## Calculated maximum atomic spin moment, Fermi velocity and degree of spin polarisation near the Fermi level of crystals that contain sulfur

For 8 crystals that contain sulfur, the maximum atomic spin moment, Fermi velocity and degree of spin polarisation near the Fermi level were calculated with LDA using FLEUR MaX-R8.1, and the results are collected in the table below. The crystal structures used in these calculations had previously been relaxed with PBEsol.

```
crystal               max. spin moment of an atom (μB)  mean Fermi velocity (×10⁵ m/s)  degree of spin polarisation (%)
MnS (rock salt)                                  3.597                           5.344                            27.76
CrS (NiAs type)                                  1.823                           2.787                             2.07
CdCoS2 (R3m)                                     1.217                           3.120                             1.67
SmS (rock salt)                                  5.621                           0.502                            96.03
Eu2TeS (P4/mmm)                                  6.749                           0.601                            94.16
MnCoS (half-Heusler)                             3.058                           2.481                            97.94
MnHgSeS (R3m)                                    2.350                           2.739                            20.33
NaVS2 (R-3m)                                     1.692                           0.953                            85.96
```

Among these crystals, the degree of spin polarisation near the Fermi level is highest for MnCoS (97.94 %) and lowest for CdCoS2 (1.67 %). On the whole, the Fermi velocity is lower where the degree of spin polarisation near the Fermi level is higher. MnS departs from this tendency: its degree of spin polarisation near the Fermi level is higher than that of CrS (27.76 % against 2.07 %), yet its Fermi velocity is higher (5.344 ×10⁵ m/s against 2.787 ×10⁵ m/s).